Collected here are 9 crystals of space group Pmn2_1 that contain iodine together with their band gap, lattice parameter b, mean nearest-neighbour distance and lattice parameter c, as calculated in VASP 6.6.1 with PBE+D3(BJ).

```
crystal    band gap (eV)   b (Å)  mean nearest-neighbour distance (Å)   c (Å)
Bi2Se2ICl           1.41  8.5471                               2.8596  10.155
BiSbSe2I2           1.35  8.6342                               2.8733  10.486
Sb2SeSI2            1.43  8.5483                               2.7644  10.251
Bi2IClO2            2.08  7.5704                               2.4843   9.218
Sb2TeSI2            0.95  8.7814                               2.8189  10.453
As2SeSI2            1.11  8.4120                               2.5683  10.014
Bi2S2ICl            1.74  8.3609                               2.7687   9.678
Sb2S2IBr            1.70  8.3658                               2.6824   9.853
BiSbS2I2            1.56  8.4335                               2.7724  10.187
```

On the whole, the lattice parameter b is smaller where the band gap is larger, although the rule is not strict. One exception is Sb2SeSI2, which has a larger band gap than As2SeSI2 (1.43 eV against 1.11 eV) but a larger lattice parameter b (8.5483 Å against 8.4120 Å).